### Density of states near the Fermi level and change in volume per atom of silver-doped crystals

Below are 7 silver-doped crystals with their density of states near the Fermi level and change in volume per atom. The values come from calculations with r2SCAN+rVV10, run in the unnamed code.

```
crystal   crystal structure                      defect  DOS within 0.4 eV of the Fermi level (states/eV per atom)  change in volume (%)
SnO                  P4/nmm  Ag-doped, cell of 32 atoms                                                       0.09                  -2.9
MgB2                 P6/mmm  Ag-doped, cell of 72 atoms                                                       0.21                   0.3
Ru2B3              P6_3/mmc  Ag-doped, cell of 40 atoms                                                       0.22                   1.2
Au2PdSn3               R-3c  Ag-doped, cell of 24 atoms                                                       0.33                   1.3
TiAlCu2             Heusler  Ag-doped, cell of 32 atoms                                                       0.41                   1.5
RuO2               P4_2/mnm  Ag-doped, cell of 24 atoms                                                       0.51                   2.3
SrNi2Ge            P6_3/mmc  Ag-doped, cell of 32 atoms                                                       0.56                   1.5
```

The change in volume per atom is largest for Ag-doped RuO2 (2.3 %) and smallest for Ag-doped SnO (-2.9 %). Crystals with a larger change in volume per atom mostly have a higher density of states near the Fermi level. Ag-doped RuO2 is an exception. Its change in volume per atom is larger than that of Ag-doped SrNi2Ge (2.3 % against 1.5 %). But its density of states near the Fermi level is lower: 0.51 states/eV per atom against 0.56 states/eV per atom.